Here are ionisation energy and mean nearest-neighbour distance for 16 sheets that contain selenium. None of these are measured. They were calculated with rVV10 in the unnamed plane-wave code.

```
crystal                    form  ionisation energy (eV)  mean nearest-neighbour distance (Å)
NbSnSeS3               2 layers                     5.8                               2.5054
MgPSe3                 2 layers                     6.0                               2.3443
Ge2SeS                 2 layers                     4.9                               2.5088
InSe                   3 layers                     5.6                               2.6984
BiSbTeSe2  parallel, Se over Te                     5.6                               2.9593
WTeSe                  2 layers                     4.3                               2.6453
Sc2TeSe2           single layer                     5.8                               2.7249
GaSe                   3 layers                     5.4                               2.4954
ScSiSe3            single layer                     6.2                               2.4015
HfTiSe2S2              2 layers                     5.7                               2.5228
HfIn2Se3           single layer                     4.3                               2.7941
Sc2Ge2Se5              2 layers                     6.0                               2.7554
Sc4Te5Se           single layer                     5.4                               2.8239
PtSe2                  3 layers                     5.0                               2.5645
GaAsP2Se6              2 layers                     5.2                               2.3837
Al2Se5                 4 layers                     5.4                               2.4511
```

Is mean nearest-neighbour distance related to ionisation energy in this table? Not in any clear way. Group the crystals. 4 of them contain scandium, with a mean ionisation energy of 5.8 eV. The others give a mean of 5.3 eV.